For 11 crystals of four elements, the volume per atom, formation energy and density were calculated with r2SCAN+D3(BJ)-ATM using the unnamed plane-wave code, and the results are collected in the following table. No calculation is needed for the mean atomic mass, which is given by the formula.

| crystal | structure | mean atomic mass (u) | volume per atom (Å³) | formation energy (eV/atom) | density (g/cm³) |
|---|---|---|---|---|---|
| GaInGe2Te6 | P312 | 109.5 | 31.217 | −0.209 | 5.8 |
| Cd2GeSnAs4 | I-4 | 89.5 | 26.455 | −0.161 | 5.6 |
| TaMoTeS3 | P3m1 | 83.4 | 20.507 | −0.955 | 6.8 |
| AlIn5As2P4 | Cm | 72.9 | 25.351 | −0.416 | 4.8 |
| NbIrRu2O8 | Imm2 | 51.3 | 10.831 | −1.569 | 7.9 |
| Ti2NbWO8 | Cm | 41.7 | 11.670 | −2.849 | 5.9 |
| HfTiV2O8 | Imm2 | 38.0 | 10.637 | −3.048 | 5.9 |
| TiV2RuO8 | Imm2 | 31.6 | 10.058 | −2.425 | 5.2 |
| SiGeN2O | P2_1 | 28.9 | 12.691 | −1.268 | 3.8 |
| MgZnSi2O6 | I222 | 24.2 | 13.878 | −2.736 | 2.9 |
| Ca2AsH3O6 | P-62m | 21.2 | 10.725 | −1.796 | 3.3 |

The volume per atom spans from 10.058 Å³ for TiV2RuO8 up to 31.217 Å³ for GaInGe2Te6. Where the volume per atom is larger, the formation energy is mostly higher too. An exception to the tendency is found in MgZnSi2O6 and NbIrRu2O8, where the volume per atom is larger for MgZnSi2O6 (13.878 Å³ versus 10.831 Å³) while the formation energy of MgZnSi2O6 is lower (−2.736 eV/atom versus −1.569 eV/atom). Likewise, Ti2NbWO8 has a larger volume per atom than TiV2RuO8 (11.670 Å³ versus 10.058 Å³), while its formation energy is lower, with −2.849 eV/atom for Ti2NbWO8 against −2.425 eV/atom for TiV2RuO8. For NbIrRu2O8, the volume per atom is 10.831 Å³ and the formation energy is −1.569 eV/atom. For HfTiV2O8, the volume per atom is nearly the same at 10.637 Å³, while the formation energy is clearly different at −3.048 eV/atom.